Results for point defects in crystals that contain sulfur: density of states near the Fermi level, distance to the site's neighbours and change in volume per atom

The following table summarises density of states near the Fermi level, distance to the site's neighbours and change in volume per atom for 9 point defects in crystals that contain sulfur. The values were computed in VASP at the PBE+D3(BJ) level.

| crystal | crystal structure | defect | DOS within 0.4 eV of the Fermi level (states/eV per atom) | mean distance to neighbours (Å) | change in volume (%) |
|---|---|---|---|---|---|
| TaSbSe2S2 | P-6m2 | 12.5% I | 0.54 | 3.13 | 4.9 |
| TiSeS | P-3m1 | 25% Bi | 0.36 | 3.02 | 3.5 |
| Sn2TeSeS2 | P3m1 | 25% Bi, −0.75% biaxial strain in the (0001) plane | 0.31 | 3.00 | 2.1 |
| Pt4Te3Se3S2 | P3m1 | 16.7% Cl | 0.36 | 2.65 | 1.2 |
| NbWSe2S2 | P-6m2 | 11.1% Sb | 0.45 | 2.69 | 1.1 |
| TaS2 | R-3m | Se-doped, cell of 24 atoms | 0.44 | 2.59 | 0.9 |
| Pt3Se4S2 | P-3m1 | Al-doped, cell of 36 atoms | 0.19 | 2.53 | 0.5 |
| TaWSe2S2 | P3m1 | 12.5% P | 0.36 | 2.44 | 0.0 |
| TaSeS | P3m1 | 6.25% As | 0.65 | 2.63 | -0.3 |

For TaSbSe2S2 with 12.5% I, a change in volume per atom of 4.9 % is obtained, the largest in the table. The smallest, -0.3 %, is obtained for TaSeS with 6.25% As. On the whole, the distance to the site's neighbours is larger where the change in volume per atom is larger, although the tendency is not strict. One departure from this is found for Al-doped Pt3Se4S2 compared with TaSeS with 6.25% As. The change in volume per atom is larger for Al-doped Pt3Se4S2 (0.5 % against -0.3 %), but the distance to the site's neighbours is smaller (2.53 Å against 2.63 Å).